Computed values for crystals that contain oxygen: band gap and effective electron mass

The band gap and effective electron mass of 9 crystals that contain oxygen are shown below. They were computed with Quantum ESPRESSO at the PBE level.

\begin{tabular}{lrrr}
\hline
crystal & structure & band gap (eV) & electron mass (mₑ) \\
\hline
In2O3 & C2/m & 0.769 & 0.140 \\
ScAlGa4In2O12 & P1 & 1.800 & 0.252 \\
Ti2Ge3SnO9 & P4/mmm & 1.411 & 0.297 \\
BaSrSnPbO6 & P3m1 & 1.664 & 0.462 \\
SnO2 & I-4 & 2.187 & 0.535 \\
LaYGa2O6 & P4/mmm & 3.025 & 0.561 \\
SrCaZr2Nb4O16 & C2 & 3.183 & 1.214 \\
ZrSiN2O & Cc & 3.351 & 2.270 \\
MgWH2O5 & P-1 & 4.668 & 3.313 \\
\hline
\end{tabular}

- Crystals with a larger band gap mostly have a larger effective electron mass as well.
- Compare ScAlGa4In2O12 and Ti2Ge3SnO9. The band gap is 1.800 eV for ScAlGa4In2O12 and 1.411 eV for Ti2Ge3SnO9. The effective electron mass is 0.252 mₑ for ScAlGa4In2O12 and 0.297 mₑ for Ti2Ge3SnO9. So ScAlGa4In2O12 has the larger band gap but the smaller effective electron mass.
- The 3 crystals that contain tin have a mean band gap of 1.754 eV. The others have a mean of 2.799 eV.

Band gaps calculated with PBE are usually smaller than measured ones.